### Tantalum-doped crystals: substitution energy, change in volume per atom, density of states near the Fermi level and distance to the site's neighbours

This table holds calculated substitution energy, change in volume per atom, density of states near the Fermi level and distance to the site's neighbours for 10 tantalum-doped crystals. The method is r2SCAN, and the program is VASP 6.6.1.

```
crystal   crystal structure                      defect  substitution energy (eV)  change in volume (%)  DOS within 0.4 eV of the Fermi level (states/eV per atom)  mean distance to neighbours (Å)
W2MoN3                P-6m2  Ta-doped, cell of 24 atoms                     −2.56                   0.8                                                      0.406                           2.1814
HfWO4                  Cmmm  Ta-doped, cell of 24 atoms                     −3.66                   0.7                                                      0.487                           2.0206
TiMo7                  Cmmm  Ta-doped, cell of 32 atoms                      0.14                   0.5                                                      0.503                           2.7442
NbSi2                P6_422  Ta-doped, cell of 27 atoms                      0.25                  −0.1                                                      0.298                           2.7055
ZrHf2Al                Pmm2  Ta-doped, cell of 32 atoms                      0.36                  −0.8                                                      0.833                           3.0553
ScAg              CsCl type  Ta-doped, cell of 32 atoms                      2.44                  −0.8                                                      0.885                           2.8924
SrPt2           cubic Laves  Ta-doped, cell of 24 atoms                      3.54                  −0.9                                                      0.550                           3.2581
YIr2Si2              P4/nmm  Ta-doped, cell of 30 atoms                      3.14                  −1.5                                                      0.402                           3.1333
Sc2C              CdI2 type  Ta-doped, cell of 27 atoms                      0.28                  −1.9                                                      0.765                           2.0976
ThSc3As4              Pm-3m  Ta-doped, cell of 32 atoms                      1.77                  −4.0                                                      0.269                           2.6683
```

Crystals with a higher substitution energy mostly have a larger distance to the site's neighbours too. Compare Ta-doped Sc2C and Ta-doped TiMo7. The substitution energy of Ta-doped Sc2C is higher, 0.28 eV against 0.14 eV, but its distance to the site's neighbours is smaller: 2.0976 Å against 2.7442 Å. The distance to the site's neighbours ranges from 2.0206 Å for Ta-doped HfWO4 up to 3.2581 Å for Ta-doped SrPt2. The energies are for neutral defects, and the reference for added or removed atoms is the pure elements.